Listed below are 8 point defects in crystals that contain sodium together with their maximum atomic spin moment and gap between filled and empty levels, as calculated with PBE using SIESTA 5.4.2. The structures were taken from an earlier relaxation with PBEsol.

| crystal | crystal structure | defect | max. spin moment of an atom (μB) | gap between filled and empty levels (eV) |
|---|---|---|---|---|
| NaCrO2 | R-3m | S-doped, cell of 28 atoms | 2.798 | 1.424 |
| NaNbO3 | R-3 | Nb-on-Na antisite, cell of 40 atoms | 1.155 | 0.250 |
| K2Na3F5 | R-3m | H interstitial, cell of 31 atoms | 0.574 | 2.629 |
| Na2CO3 | C2/m | 12.5% B | 0.279 | 0.064 |
| Na3VO4 | I-42m | V vacancy, cell of 31 atoms | 0.261 | 0.790 |
| Na3SbO3 | I-43m | Na vacancy, cell of 27 atoms | 0.121 | 0.062 |
| NaLiAsPN4 | I-4 | Li vacancy, cell of 31 atoms | 0.111 | 0.000 |
| NaLiTa2O6 | R3 | Li vacancy, cell of 39 atoms | 0.081 | 0.000 |

The maximum atomic spin moment and the gap between filled and empty levels tend to rise together: where the maximum atomic spin moment is larger, the gap between filled and empty levels is mostly larger too. The trend does not hold for S-doped NaCrO2 and the H interstitial in K2Na3F5. Although the maximum atomic spin moment of S-doped NaCrO2 is larger, at 2.798 μB compared with 0.574 μB, its gap between filled and empty levels is smaller: 1.424 eV against 2.629 eV.